Computed effective electron mass and band gap for crystals of space group Pm that contain nitrogen

Below: effective electron mass and band gap for 10 crystals of space group Pm that contain nitrogen, as calculated with PBE in SIESTA. Mean atomic mass was not a result of the runs. It was worked out from each formula.

```
crystal       electron mass (mₑ)  mean atomic mass (u)  band gap (eV)
Si4GeSnN8                   0.42                 29.70          2.729
Ge2SiN4                     0.31                 32.77          2.348
Al2InBN4                    0.27                 29.45          2.111
ZnAl6SnN8                   0.26                 28.63          2.385
HfSi2GeSn2N8                0.25                 46.91          1.048
SiGe3Sn2N8                  0.22                 42.53          1.185
YAl2InN4                    0.21                 39.21          1.121
ScGa3In2N6                  0.13                 47.32          0.729
AlGa3In2N6                  0.11                 45.82          0.673
Ga3InN4                     0.10                 47.50          0.814
```

The largest effective electron mass in the table was found for Si4GeSnN8, at 0.42 mₑ. The smallest effective electron mass was that of Ga3InN4, at 0.10 mₑ. Crystals with a larger effective electron mass mostly had a larger band gap as well. One case ran the other way: Ge2SiN4, with the larger effective electron mass (0.31 mₑ against 0.26 mₑ for ZnAl6SnN8), had a band gap of 2.348 eV, smaller than the 2.385 eV of ZnAl6SnN8. For the 3 crystals that contain gallium, the mean effective electron mass came to 0.11 mₑ. For the remaining crystals it came to 0.28 mₑ.